Calculated values of elastic constant C33, Debye temperature and minimum optical phonon frequency across crystals that contain indium

For 9 crystals that contain indium, we calculated the elastic constant C33, Debye temperature and minimum optical phonon frequency with PBEsol, using Quantum ESPRESSO, and the results are collected in the table below.

```
crystal    structure  C33 (GPa)  elastic Debye temperature (K)  min. optical phonon at Γ (cm⁻¹)
InBN2          P-4m2      429.6                            651                              244
Al2InN3        I-4m2      233.9                            616                              156
ScAlInN3        P3m1      438.9                            700                              131
YSc2InN4        R-3m      369.8                            644                               96
Y2ScInN4        R-3m      339.2                            580                               94
MgTiIn2N4      P-6m2      192.7                            424                               89
ScZnInO4         R3m      224.2                            449                               80
InNi          P6/mmm      224.3                            336                               74
AlIn4Sb5       I-4m2       62.9                            207                               34
```

The highest Debye temperature in the table belongs to ScAlInN3 (700 K), and the lowest belongs to AlIn4Sb5 (207 K). In general, the elastic constant C33 is higher where the Debye temperature is higher, although the trend is not strict. An exception is Al2InN3: its Debye temperature is higher than that of Y2ScInN4 (616 K against 580 K), yet its elastic constant C33 is lower (233.9 GPa against 339.2 GPa). Of the entries, 6 crystals contain nitrogen, and their mean Debye temperature is 602 K, whereas the remaining crystals average 331 K.